# Crystals with the cubic perovskite structure: longitudinal speed of sound and volume per atom

Table contents: longitudinal speed of sound and volume per atom of 8 crystals with the cubic perovskite structure, from PET-MAD-S 1.6 calculations performed with UPET.

```
crystal  longitudinal speed of sound (km/s)  volume per atom (Å³)
CsPbF3                                3.347                22.542
NaMoS3                                5.992                21.330
RbPbI3                                2.395                50.548
CaTiO3                                9.264                11.418
CsPbBr3                               2.598                41.857
BaTaO3                                5.895                13.647
SrTiO3                                8.017                11.916
LiSrH3                                5.838                10.986
```

- The data show a general trend of longitudinal speed of sound falling with increasing volume per atom.
- For NaMoS3 and LiSrH3 the trend does not hold: NaMoS3 has the larger volume per atom (21.330 Å³, 10.986 Å³ for LiSrH3), and its longitudinal speed of sound of 5.992 km/s is higher than the 5.838 km/s of LiSrH3.
- Mean volume per atom: 38.316 Å³ for the 3 crystals that contain lead, 13.859 Å³ for the rest.